### Effective electron mass and effective hole mass of crystals that contain phosphorus

Listed here are 9 crystals that contain phosphorus with their effective electron mass and effective hole mass. The values come from calculations with PBE, run in CP2K. The crystal structures had been relaxed with PBEsol before these calculations. The mean atomic mass is not a calculated result. It follows from the chemical formula.

| crystal | electron mass (mₑ) | mean atomic mass (u) | hole mass (mₑ) |
|---|---|---|---|
| Ga2InAs2P (I-4m2) | 0.03 | 73 | 0.075 |
| AlIn5As2P4 (Cm) | 0.05 | 73 | 0.130 |
| AlGa7As5P3 (Pm) | 0.07 | 61 | 0.147 |
| Ga5As2P3 (Imm2) | 0.08 | 59 | 0.163 |
| AlGa4In2P7 (Imm2) | 0.18 | 54 | 0.245 |
| Al4SbAs2P (Amm2) | 0.29 | 51 | 0.250 |
| Li3P (P6_3/mmc) | 0.29 | 13 | 0.656 |
| Al4InAs3P2 (R3m) | 0.34 | 51 | 0.278 |
| Lu2AsPO8 (I-4m2) | 0.60 | 49 | 3.730 |

In most cases, a crystal whose effective electron mass is larger also has a larger effective hole mass. Against the trend, Al4InAs3P2 combines a larger effective electron mass than Li3P (0.34 mₑ versus 0.29 mₑ) with a smaller effective hole mass (0.278 mₑ versus 0.656 mₑ). The 4 crystals that contain gallium have a mean effective electron mass of 0.09 mₑ. The others average 0.31 mₑ. Of the crystals listed, Lu2AsPO8 has the largest effective electron mass, 0.60 mₑ, and Ga2InAs2P the smallest, 0.03 mₑ.